Mean nearest-neighbour distance and bulk modulus for a set of crystals of space group P6_3/mmc

The table lists 8 crystals of space group P6_3/mmc together with their mean nearest-neighbour distance and bulk modulus, calculated with AM05 in SIESTA. No calculation enters the mean atomic mass, which is given by the formula of each crystal.

\begin{tabular}{lrrr}
\hline
crystal & mean atomic mass (u) & mean nearest-neighbour distance (Å) & bulk modulus (GPa) \\
\hline
NbP & 62 & 2.43 & 146.99 \\
C & 12 & 1.54 & 450.34 \\
ScN & 29 & 2.14 & 171.30 \\
ScSb & 83 & 2.87 & 51.62 \\
Ge & 73 & 2.48 & 69.26 \\
Sn & 119 & 2.85 & 40.88 \\
MoN2 & 41 & 1.62 & 349.92 \\
WN2 & 71 & 1.64 & 379.07 \\
\hline
\end{tabular}

With respect to the bulk modulus, the extremes are C at 450.34 GPa and Sn at 40.88 GPa. Crystals with a larger mean nearest-neighbour distance tend to have a lower bulk modulus. Of ScSb and Sn, it is ScSb that has the larger mean nearest-neighbour distance (2.87 Å, against 2.85 Å for Sn). Its bulk modulus, however, is higher: 51.62 GPa against 40.88 GPa. The 3 crystals that contain nitrogen have a mean bulk modulus of 300.10 GPa. For the remaining crystals the mean is 151.82 GPa.